Here you find 16 films with (100) faces. For each of them, the surface energy and mean nearest-neighbour distance were calculated with SevenNet-0+D3(BJ) in SevenNet, and the table shows the results.

| crystal | crystal structure | film | surface energy (J/m²) | mean nearest-neighbour distance (Å) |
|---|---|---|---|---|
| ZrHfO4(100) | P2_1 | 10.1 Å | 1.784 | 2.053 |
| SrTiO3(100) | I4/mcm | 8.3 Å | 1.355 | 2.011 |
| NbPO5(100) | P4/nmm | 12.9 Å | 1.252 | 1.613 |
| HfSnO4(100) | Cmmm | 10.2 Å | 1.239 | 2.034 |
| BeO(100) | P4_2/mnm | 11.5 Å | 1.232 | 1.581 |
| YNbO4(100) | P2_1 | 10.2 Å | 1.197 | 2.022 |
| GeSnO4(100) | P-42_1m | 9.2 Å | 1.188 | 1.911 |
| HfTiO4(100) | C2/m | 5.0 Å | 1.173 | 1.948 |
| GeO2(100) | rutile | 11.1 Å | 1.169 | 1.874 |
| SnO2(100) | I4_1/amd | 8.0 Å | 1.081 | 2.025 |
| TiO2(100) | P4_2/mnm | 7.0 Å | 1.065 | 1.880 |
| Mg6SiGe2(100) | Immm | 4.5 Å | 0.973 | 2.699 |
| ZrSO(100) | P4/nmm | 3.6 Å | 0.725 | 2.279 |
| AlInO3(100) | C2/m | 18.9 Å | 0.653 | 1.852 |
| BaIF(100) | P4/nmm | 11.5 Å | 0.406 | 2.917 |
| CsLiTeO4(100) | I-4 | 9.1 Å | 0.392 | 2.016 |

For these crystals, knowing the surface energy tells you little about the mean nearest-neighbour distance.